**Calculated values of elastic constant C13, transverse speed of sound and mean nearest-neighbour distance for crystals that contain thorium**

For 10 crystals that contain thorium, the elastic constant C13, transverse speed of sound and mean nearest-neighbour distance were calculated with PET-OMat-S using UPET. The results are tabulated below.

\begin{tabular}{lrrrr}
\hline
crystal & structure & C13 (GPa) & transverse speed of sound (km/s) & mean nearest-neighbour distance (Å) \\
\hline
ThAl8Ni4 & I4/mmm & 52.6 & 3.672 & 2.607 \\
ThFe2Si2 & I4/mmm & 89.8 & 3.297 & 2.459 \\
ThRu3Si2 & P6/mmm & 137.5 & 3.222 & 2.568 \\
ThRu2Ge2 & I4/mmm & 101.4 & 2.589 & 2.627 \\
ThPt5 & P6/mmm & 133.4 & 2.056 & 2.776 \\
ThZn2 & P6/mmm & 54.0 & 1.969 & 2.829 \\
ThIrPb & P-62m & 92.9 & 1.847 & 2.966 \\
ThAg2 & P6/mmm & 58.2 & 1.674 & 2.981 \\
ThBi2 & P4/nmm & 39.5 & 1.481 & 3.276 \\
ThPt2Ge2 & P4/nmm & 130.1 & 1.336 & 2.661 \\
\hline
\end{tabular}

ThAl8Ni4 had the highest transverse speed of sound, at 3.672 km/s, and ThPt2Ge2 the lowest, at 1.336 km/s. In general, the transverse speed of sound was lower where the mean nearest-neighbour distance was larger. ThIrPb and ThPt2Ge2 went against this tendency. ThIrPb had the larger mean nearest-neighbour distance (2.966 Å against 2.661 Å), yet its transverse speed of sound (1.847 km/s) was higher than that of ThPt2Ge2 (1.336 km/s). ThAl8Ni4 and ThRu2Ge2 had nearly the same mean nearest-neighbour distance (2.607 Å and 2.627 Å) but clearly different transverse speeds of sound (3.672 km/s and 2.589 km/s).